**Calculated band gap and mean nearest-neighbour distance for single layers**

Let's start with the table. It has 8 single layers, and the band gap and mean nearest-neighbour distance for each come from calculations with PBEsol in VASP.

| crystal | band gap (eV) | mean nearest-neighbour distance (Å) |
|---|---|---|
| AlB2N3 | 3.9 | 1.516 |
| Pt2TeS | 0.0 | 2.451 |
| Ge2Sn3Se3S7 | 0.5 | 2.497 |
| InCl3 | 4.0 | 2.529 |
| HfTi2Se6 | 0.0 | 2.559 |
| ZrTiPt2Te4Se4 | 0.2 | 2.560 |
| NaSbTeSe | 0.5 | 2.755 |
| Pb3ICl5 | 2.8 | 2.923 |

If you try to match mean nearest-neighbour distance against band gap, nothing systematic comes out here. Averaged over the 4 crystals that contain selenium, the band gap is 0.3 eV, while the others come to 2.7 eV.